**Table of band gaps for crystals of space group Fm-3m**

Table lists 8 crystals of space group Fm-3m with band gaps, calculated with r2SCAN in GPAW. Before the runs, all structures had been relaxed with PBE. Note on mean atomic mass: derived from the formula only.

```
crystal     band gap (eV)  mean atomic mass (u)
Cs2WCl6             0.000                  73.6
NbAu3               0.000                 171.0
Cs2InCuBr6          0.000                  92.4
Cs2InAuBr6          0.000                 105.7
Cs2InAgBr6          0.705                  96.8
Cs2GaAgF6           3.242                  55.7
Ba2ZrHfO6           3.857                  64.0
Cs2NaLaCl6          5.380                  64.0
```

Where the mean atomic mass is higher, the band gap is mostly smaller. Counterexample: mean atomic mass of Cs2InAgBr6 is higher than that of Cs2WCl6 (96.8 u, 73.6 u), yet the band gap of Cs2InAgBr6 is larger (0.705 eV, 0.000 eV). Cs2InCuBr6 0.000 eV, Cs2InAgBr6 0.705 eV, Cs2InAuBr6 0.000 eV. No steady trend in band gap down the group. The 3 crystals that contain indium average 0.235 eV in band gap. The others average 2.496 eV.